## Density and density of states near the Fermi level for a set of crystals of space group Amm2

Here are 7 crystals of space group Amm2 with their density and density of states near the Fermi level. None of these numbers were measured. They come from PBEsol calculations run in GPAW.

```json
[
  {"crystal": "Mg6SnAs", "density (g/cm³)": 3.214, "DOS within 0.2 eV of the Fermi level (states/eV per atom)": 0.375},
  {"crystal": "Ca2GaSb", "density (g/cm³)": 4.172, "DOS within 0.2 eV of the Fermi level (states/eV per atom)": 0.659},
  {"crystal": "Ba2SiGe", "density (g/cm³)": 5.009, "DOS within 0.2 eV of the Fermi level (states/eV per atom)": 0.348},
  {"crystal": "Ca2GaPb", "density (g/cm³)": 5.232, "DOS within 0.2 eV of the Fermi level (states/eV per atom)": 0.332},
  {"crystal": "KYHf2Te6", "density (g/cm³)": 5.942, "DOS within 0.2 eV of the Fermi level (states/eV per atom)": 0.204},
  {"crystal": "Cu3Ag3Sn2", "density (g/cm³)": 9.635, "DOS within 0.2 eV of the Fermi level (states/eV per atom)": 0.265},
  {"crystal": "Ni2Ir4Ge3", "density (g/cm³)": 15.166, "DOS within 0.2 eV of the Fermi level (states/eV per atom)": 0.752}
]
```

Ni2Ir4Ge3 has the highest density in the table, at 15.166 g/cm³. Mg6SnAs has the lowest, at 3.214 g/cm³. There is no obvious pattern between the density and the density of states near the Fermi level in these data.